The following table holds the effective hole mass, effective electron mass and minimum direct gap of 10 crystals that contain zinc. The values come from calculations in CP2K with PBE+D3(BJ). The structures used here come from a prior relaxation with PBE.

```
crystal     structure  hole mass (mₑ)  electron mass (mₑ)  minimum direct gap (eV)
Cs2Zn3TeN2     P6/mmm           0.490               0.207                     0.41
Mg3ZnO4          Pmmm           1.443               0.293                     3.15
K6ZnTe4        P6_3mc           0.774               0.264                     1.59
MgZn5O6          P31m           0.564               0.182                     1.07
Zn3GaInO6         R3m           0.896               0.168                     0.94
MgZn4CdO6          Cm           0.475               0.153                     0.74
MgZn2Cd3O6         Cm           0.301               0.112                     0.37
Zn5Te2Se2S        R3m           0.187               0.081                     0.36
ZnS            P6_3mc           0.392               0.168                     2.01
ZnCdSn2O6          R3           2.707               0.156                     1.16
```

Across the table, the effective electron mass mostly increases with the minimum direct gap. ZnCdSn2O6 and Cs2Zn3TeN2 depart from this tendency. The minimum direct gap of ZnCdSn2O6 is larger (1.16 eV against 0.41 eV), but its effective electron mass is smaller (0.156 mₑ against 0.207 mₑ). The effective electron mass ranges from 0.081 mₑ for Zn5Te2Se2S to 0.293 mₑ for Mg3ZnO4.